**Table: density of states near the Fermi level and volume per atom of crystals of three elements**

For 8 crystals of three elements, the density of states near the Fermi level and volume per atom were calculated with r2SCAN using VASP, and the results are collected in the table below.

| crystal | structure | DOS within 0.2 eV of the Fermi level (states/eV per atom) | volume per atom (Å³) |
|---|---|---|---|
| MgSnSb2 | R3m | 0.105 | 34.8 |
| LiLa2Rh2 | P4/mbm | 0.688 | 23.1 |
| ZnCdPt2 | P4/mmm | 0.224 | 15.6 |
| GaPt5P | P4/mmm | 0.142 | 15.1 |
| HfWSi4 | Cmmm | 0.299 | 14.6 |
| LiAu2F6 | P321 | 0.362 | 14.3 |
| NbSi2C3 | I-4m2 | 0.445 | 11.7 |
| MgTaN2 | P4/mmm | 0.170 | 10.2 |

The density of states near the Fermi level and the volume per atom do not appear to be related in any clear way for these crystals.